Crystals of four elements: calculated volume per atom, density and formation energy

For 11 crystals of four elements, the volume per atom, density and formation energy given below were obtained from PBEsol calculations performed in VASP 6.6.1. The mean atomic mass requires no calculation, since it is fixed by the chemical formula.

| crystal | structure | volume per atom (Å³) | density (g/cm³) | formation energy (eV/atom) | mean atomic mass (u) |
|---|---|---|---|---|---|
| Ga4SbAsP4 | R3m | 22.3 | 4.47 | -0.155 | 59.9 |
| AlIn6Sb4P3 | R3m | 29.8 | 5.16 | -0.084 | 92.6 |
| Cd4Te2SeS | Pm | 30.2 | 5.60 | -0.449 | 102.0 |
| Sr2InPO6 | P4/mmm | 12.2 | 5.69 | -2.217 | 41.7 |
| LiAuB2C2 | P-3m1 | 10.2 | 6.74 | 0.071 | 41.6 |
| HfIn2WO7 | Cm | 15.6 | 6.83 | -2.094 | 64.0 |
| CaLaSn5Pb | Pmm2 | 26.6 | 7.65 | -0.533 | 122.5 |
| Nb2SnPb3O9 | Pm | 15.1 | 7.82 | -1.951 | 71.3 |
| HfNiSi2Ge2 | C2 | 15.2 | 8.00 | -0.148 | 73.1 |
| BaLaPd4As4 | C2/m | 19.7 | 8.43 | -0.863 | 100.2 |
| MnFeBi2O6 | R3 | 11.7 | 8.88 | -1.401 | 62.5 |

Crystals with a higher mean atomic mass tend to have a larger volume per atom. Nb2SnPb3O9 and Ga4SbAsP4 run counter to this trend. The mean atomic mass is 71.3 u for Nb2SnPb3O9 and 59.9 u for Ga4SbAsP4, whereas the volume per atom is 15.1 Å³ and 22.3 Å³, so that the volume per atom of Nb2SnPb3O9 is smaller despite its higher mean atomic mass.